## Crystals of space group P4/mmm, calculated effective hole mass, density and volume per atom

For 8 crystals of space group P4/mmm we calculated the effective hole mass, density and volume per atom with LDA in Quantum ESPRESSO. The values are set out in the following table. The mean atomic mass is not a calculated result: it follows directly from the chemical formula.

| crystal | hole mass (mₑ) | mean atomic mass (u) | density (g/cm³) | volume per atom (Å³) |
|---|---|---|---|---|
| LaYAl2O6 | 1.5 | 37.78 | 6.21 | 10.1 |
| LiGaO2 | 1.1 | 27.17 | 5.65 | 8.0 |
| La2ScGaO6 | 0.8 | 48.85 | 6.77 | 12.0 |
| La2ScAlO6 | 0.7 | 44.58 | 6.37 | 11.6 |
| ScInN2 | 0.5 | 46.95 | 6.73 | 11.6 |
| Ca2SeS | 0.4 | 47.80 | 3.46 | 22.9 |
| Ba2TeS | 0.4 | 108.58 | 4.99 | 36.2 |
| CaMg2PN | 0.1 | 26.73 | 2.81 | 15.8 |

The data suggest that the volume per atom is generally smaller for crystals with a larger effective hole mass. La2ScGaO6 and ScInN2 are an exception: the effective hole mass of La2ScGaO6 is larger (0.8 mₑ against 0.5 mₑ), but its volume per atom of 12.0 Å³ is larger than that of ScInN2 (11.6 Å³).